# Elastic constant C44 and mean nearest-neighbour distance of crystals of space group I-4m2

I ran PET-OMAD-S calculations in UPET for 13 crystals of space group I-4m2, and the table collects their elastic constant C44 and mean nearest-neighbour distance.

\begin{tabular}{lrr}
\hline
crystal & C44 (GPa) & mean nearest-neighbour distance (Å) \\
\hline
CdHg2Te3 & 15.9 & 2.8180 \\
BaMgGa3 & 35.7 & 2.8135 \\
ScSnSe2I & 7.8 & 2.7330 \\
Hg3Te2S & 17.3 & 2.6993 \\
Al3Ga2In2Sb7 & 31.5 & 2.6850 \\
Cd5Te2SeS2 & 21.0 & 2.6319 \\
Hg5Se4S & 21.1 & 2.6240 \\
In2AgAsSe2 & 24.2 & 2.6119 \\
Al2GaSbAs2 & 42.3 & 2.5051 \\
Zn5Te2SeS2 & 37.7 & 2.4408 \\
In2BP3 & 41.0 & 2.2994 \\
Be5SeS4 & 74.9 & 2.1127 \\
YAl2In2N5 & 40.8 & 2.0307 \\
\hline
\end{tabular}

Sorting by mean nearest-neighbour distance puts the crystals roughly, but not exactly, in order of falling elastic constant C44. One case against the trend: for BaMgGa3 the mean nearest-neighbour distance is 2.8135 Å and the elastic constant C44 is 35.7 GPa, for Cd5Te2SeS2 the mean nearest-neighbour distance is 2.6319 Å and the elastic constant C44 is 21.0 GPa. The larger mean nearest-neighbour distance here comes with the higher elastic constant C44. Al3Ga2In2Sb7 and Hg5Se4S likewise do not fit. Of the two, Al3Ga2In2Sb7 has the larger mean nearest-neighbour distance, 2.6850 Å as opposed to 2.6240 Å, yet I get an elastic constant C44 of 31.5 GPa for Al3Ga2In2Sb7, which is higher than the 21.1 GPa of Hg5Se4S. Of all entries, CdHg2Te3 has the largest mean nearest-neighbour distance, at 2.8180 Å, and YAl2In2N5 has the smallest, at 2.0307 Å.